## Work function and density of states near the Fermi level for a set of films with (100) faces

This table holds 6 films with (100) faces. The work function and density of states near the Fermi level shown for each were calculated with rSCAN in GPAW. I took crystal structures that had already been relaxed with PBEsol.

| crystal | crystal structure | film | work function (eV) | DOS within 0.2 eV of the Fermi level (states/eV per atom) |
|---|---|---|---|---|
| Co3BP2(100) | – | 8 Å, B at the surface | 5.2 | 0.56 |
| In4Au(100) | C2/m | 12.1 Å | 4.2 | 0.40 |
| Nb2Al3W3(100) | – | 8 Å, W at the surface | 5.0 | 0.69 |
| PtGe2(100) | Pnnm | 5.8 Å | 4.7 | 0.54 |
| HfTiSi2(100) | Pmn2_1 | 7.4 Å | 3.8 | 0.53 |
| LaCu2Si2(100) | I4/mmm | 4.1 Å | 3.8 | 0.37 |

No crystal in the table has a density of states near the Fermi level above that of Nb2Al3W3(100) (0.69 states/eV per atom) or below that of LaCu2Si2(100) (0.37 states/eV per atom). I see a tendency for density of states near the Fermi level and work function to go up together, with some exceptions. Compare Nb2Al3W3(100) with Co3BP2(100): with density of states near the Fermi level values of 0.69 states/eV per atom and 0.56 states/eV per atom, the density of states near the Fermi level of Nb2Al3W3(100) is higher. Its work function, however, is smaller, at 5.0 eV against 5.2 eV.